## Computed volume per atom, net spin moment per atom and formation energy: crystals that contain lead

In the table, 7 crystals that contain lead are given with their volume per atom, net spin moment per atom and formation energy, which were obtained from PBE+U calculations in VASP.

| crystal | structure | volume per atom (Å³) | net moment per atom (μB) | formation energy (eV/atom) |
|---|---|---|---|---|
| CaNi2Pb2O7 | Cmc2_1 | 12.7 | 0.0 | -1.60 |
| TaCrPb2O6 | Fm-3m | 13.0 | 0.0 | -2.37 |
| Sr3V2PbO9 | P-62c | 15.0 | 0.0 | -2.69 |
| MnPbO4 | P2_1/c | 15.3 | 0.2 | -1.37 |
| MgV2Pb3O9 | Cm | 15.5 | 0.0 | -2.16 |
| Mn6PbO8 | Fm-3m | 15.8 | 1.7 | -1.65 |
| GdSn3Pb2 | P-42_1m | 42.3 | 1.3 | 0.23 |

Of all crystals in the table, CaNi2Pb2O7 has the smallest volume per atom (12.7 Å³) and GdSn3Pb2 the largest (42.3 Å³). When the crystals are compared by volume per atom, those with the larger values are mostly found to have a larger net spin moment per atom too. An exception is found for MgV2Pb3O9 and MnPbO4: the volume per atom of MgV2Pb3O9 is larger (15.5 Å³ against 15.3 Å³), yet its net spin moment per atom is smaller (0.0 μB against 0.2 μB).